Crystals of space group P3m1 that contain nitrogen, lattice parameter a and minimum optical phonon frequency from calculation

The lattice parameter a and minimum optical phonon frequency of 16 crystals of space group P3m1 that contain nitrogen were calculated with PET-OMat-S in UPET 0.3.1 and are tabulated below.

```
crystal    a (Å)  min. optical phonon at Γ (cm⁻¹)
AlGa2B3N6  2.886                           103.94
RuWN2      2.908                            68.23
Al2B2PN3   3.042                           107.11
AlB3P2N2   3.044                           115.70
TiTaNbN3   3.060                            95.26
Al4GaBN6   3.063                           100.63
Ga2B2PN3   3.078                            65.99
Al2B2AsN3  3.102                           104.55
HfMo2CN2   3.104                            89.29
HfTiMoN3   3.150                           103.23
B2SbN      3.167                          -124.15
In2B2PN3   3.263                          -219.70
Co2IN      3.347                            95.07
Sc4AlBN6   3.390                          -298.65
LuCuBrN    3.665                           -46.74
Ga2InSb2N  4.088                            25.52
```

Crystals with a larger lattice parameter a generally have a lower minimum optical phonon frequency. Although the lattice parameter a of Al2B2AsN3 is larger than that of RuWN2 (3.102 Å against 2.908 Å), its minimum optical phonon frequency is higher (104.55 cm⁻¹ against 68.23 cm⁻¹).

AlB3P2N2 and AlGa2B3N6 also depart from the tendency: AlB3P2N2 has the larger lattice parameter a (3.044 Å against 2.886 Å), yet its minimum optical phonon frequency is higher (115.70 cm⁻¹ against 103.94 cm⁻¹). The highest minimum optical phonon frequency, 115.70 cm⁻¹, belongs to AlB3P2N2, the lowest, -298.65 cm⁻¹, to Sc4AlBN6. In the series Al2B2PN3 107.11 cm⁻¹, Ga2B2PN3 65.99 cm⁻¹, In2B2PN3 -219.70 cm⁻¹, where one element moves down a group of the periodic table, the minimum optical phonon frequency falls at each step. The lattice parameter a of HfTiMoN3 (3.150 Å) is close to that of B2SbN (3.167 Å), while the minimum optical phonon frequency is 103.23 cm⁻¹ and -124.15 cm⁻¹ respectively.

The table reports imaginary phonon frequencies with a negative sign. A structure with such a frequency is not stable in the form considered.